**Point defects in crystals that contain lithium: maximum atomic spin moment and gap between filled and empty levels**

Here we compare 15 point defects in crystals that contain lithium. We calculate their maximum atomic spin moment and gap between filled and empty levels with HSE06@PBE, using GPAW. All structures here are relaxed beforehand with PBEsol.

```
crystal	crystal structure	defect	max. spin moment of an atom (μB)	gap between filled and empty levels (eV)
Li2S	antifluorite	H interstitial, cell of 49 atoms	0.19	1.90
LiNbO3	R-3	Pb-doped, cell of 40 atoms	0.33	0.81
LiC	Immm	Ga-doped, cell of 32 atoms	0.19	1.73
LiIO3	P6_3	16.7% N	0.28	1.69
LiTaO3	Cmcm	F-doped, cell of 30 atoms	0.26	0.99
LiCl	Immm	Cl vacancy, +1.6% biaxial strain in the (110) plane, cell of 31 atoms	0.01	1.54
NaLi4F5	I4/mmm	Zn-doped, cell of 50 atoms	0.40	1.41
Li4GeO4	Cmcm	Sb-doped, cell of 36 atoms	0.16	1.42
Na2LiN3O6	Imm2	O vacancy (site 1 of 2), cell of 23 atoms	0.49	2.61
LiBO2	I-42d	12.5% Zn	0.12	0.76
LiF	I4/mmm	6.25% O, −1.6% biaxial strain in the (001) plane	0.48	3.53
NaLiTa2O6	R3	Ta vacancy (site 1 of 2), cell of 39 atoms	0.21	2.87
LiHS	Pmc2_1	H vacancy (site 2 of 2), cell of 23 atoms	0.30	1.15
Li2WSnO6	R3	W vacancy, cell of 39 atoms	0.50	1.64
LiGaSe2	Pna2_1	Sb-doped, cell of 32 atoms	0.28	1.28
```

The maximum atomic spin moment ranges from 0.01 μB for the Cl vacancy in LiCl to 0.50 μB for the W vacancy in Li2WSnO6. We see no clear link between the gap between filled and empty levels and the maximum atomic spin moment here. With a gap between filled and empty levels of 1.41 eV for Zn-doped NaLi4F5 and 1.42 eV for Sb-doped Li4GeO4, the two are close. Their maximum atomic spin moment is not: 0.40 μB and 0.16 μB.